Below are the volume per atom, shortest interatomic distance and density of 7 crystals of space group Pmmn. They were calculated with the unnamed plane-wave code, using PBEsol. The mean atomic mass was not a result of the calculations. It followed directly from the formula.

<table>
<tr><th>crystal</th><th>mean atomic mass (u)</th><th>volume per atom (Å³)</th><th>shortest distance (Å)</th><th>density (g/cm³)</th></tr>
<tr><td>Cu3Sn</td><td>77.3</td><td>13.81</td><td>2.564</td><td>9.30</td></tr>
<tr><td>Ta2O5</td><td>63.1</td><td>13.78</td><td>1.881</td><td>7.61</td></tr>
<tr><td>Ni3Sn</td><td>73.7</td><td>12.42</td><td>2.501</td><td>9.85</td></tr>
<tr><td>V2O5</td><td>26.0</td><td>12.70</td><td>1.579</td><td>3.40</td></tr>
<tr><td>Cu3Ge</td><td>65.8</td><td>12.22</td><td>2.547</td><td>8.94</td></tr>
<tr><td>RuB2</td><td>40.9</td><td>8.84</td><td>1.815</td><td>7.68</td></tr>
<tr><td>CrN</td><td>33.0</td><td>8.36</td><td>2.019</td><td>6.55</td></tr>
</table>

The largest shortest interatomic distance was found for Cu3Sn, at 2.564 Å. The smallest shortest interatomic distance belonged to V2O5, at 1.579 Å. Crystals with a larger shortest interatomic distance mostly had a higher mean atomic mass as well. Cu3Ge and Ni3Sn did not follow this tendency. Cu3Ge had the larger shortest interatomic distance of the two (2.547 Å against 2.501 Å), but its mean atomic mass of 65.8 u was lower than the 73.7 u of Ni3Sn.